## Crystals that contain sulfur: density, maximum zone-centre phonon frequency without LO shift and minimum optical phonon frequency

For 13 crystals that contain sulfur, the density, maximum zone-centre phonon frequency without LO shift and minimum optical phonon frequency were calculated with SevenNet-l3i5+D3(BJ) in SevenNet. The values are given below.

```json
[
  {"crystal": "Zn3Bi2S2Cl8 (C2/m)", "density (g/cm³)": 4.457, "max. phonon at Γ, no LO shift (cm⁻¹)": 370.9, "min. optical phonon at Γ (cm⁻¹)": -50.46},
  {"crystal": "W2Mo2SeS7 (P3m1)", "density (g/cm³)": 6.741, "max. phonon at Γ, no LO shift (cm⁻¹)": 463.9, "min. optical phonon at Γ (cm⁻¹)": 12.90},
  {"crystal": "HfSn3Se6S2 (P3m1)", "density (g/cm³)": 5.965, "max. phonon at Γ, no LO shift (cm⁻¹)": 302.6, "min. optical phonon at Γ (cm⁻¹)": 15.42},
  {"crystal": "BaPbSO (R3m)", "density (g/cm³)": 6.662, "max. phonon at Γ, no LO shift (cm⁻¹)": 292.7, "min. optical phonon at Γ (cm⁻¹)": 21.23},
  {"crystal": "Sn4SeS7 (Pm)", "density (g/cm³)": 4.608, "max. phonon at Γ, no LO shift (cm⁻¹)": 331.2, "min. optical phonon at Γ (cm⁻¹)": 23.23},
  {"crystal": "WSnS4 (P-6m2)", "density (g/cm³)": 6.143, "max. phonon at Γ, no LO shift (cm⁻¹)": 412.4, "min. optical phonon at Γ (cm⁻¹)": 27.87},
  {"crystal": "GaIn3Se3S (Pm)", "density (g/cm³)": 5.141, "max. phonon at Γ, no LO shift (cm⁻¹)": 280.7, "min. optical phonon at Γ (cm⁻¹)": 31.67},
  {"crystal": "Cd2SeS (R3m)", "density (g/cm³)": 5.169, "max. phonon at Γ, no LO shift (cm⁻¹)": 257.2, "min. optical phonon at Γ (cm⁻¹)": 33.29},
  {"crystal": "Sn2Se3S (Cm)", "density (g/cm³)": 5.530, "max. phonon at Γ, no LO shift (cm⁻¹)": 278.5, "min. optical phonon at Γ (cm⁻¹)": 54.72},
  {"crystal": "ScTaS6 (Pm)", "density (g/cm³)": 4.607, "max. phonon at Γ, no LO shift (cm⁻¹)": 538.1, "min. optical phonon at Γ (cm⁻¹)": 67.73},
  {"crystal": "PtSnS4 (P2/m)", "density (g/cm³)": 6.126, "max. phonon at Γ, no LO shift (cm⁻¹)": 315.8, "min. optical phonon at Γ (cm⁻¹)": 81.12},
  {"crystal": "TiS3 (P2_1/m)", "density (g/cm³)": 3.390, "max. phonon at Γ, no LO shift (cm⁻¹)": 520.8, "min. optical phonon at Γ (cm⁻¹)": 83.34},
  {"crystal": "WS2 (R3m)", "density (g/cm³)": 7.926, "max. phonon at Γ, no LO shift (cm⁻¹)": 439.7, "min. optical phonon at Γ (cm⁻¹)": 242.94}
]
```

The density is of no clear help in judging the maximum zone-centre phonon frequency without LO shift for these crystals. Mean density: 6.937 g/cm³ for the 3 crystals that contain tungsten, 5.165 g/cm³ for all others.

A clear difference in the maximum zone-centre phonon frequency without LO shift (331.2 cm⁻¹ against 538.1 cm⁻¹) is found between Sn4SeS7 and ScTaS6, despite almost equal densities (4.608 g/cm³ against 4.607 g/cm³). The highest density in the table is found for WS2 (7.926 g/cm³), the lowest for TiS3 (3.390 g/cm³).

Imaginary phonon frequencies are recorded in the table with a negative sign. Any such entry shows that the structure is not stable in this form.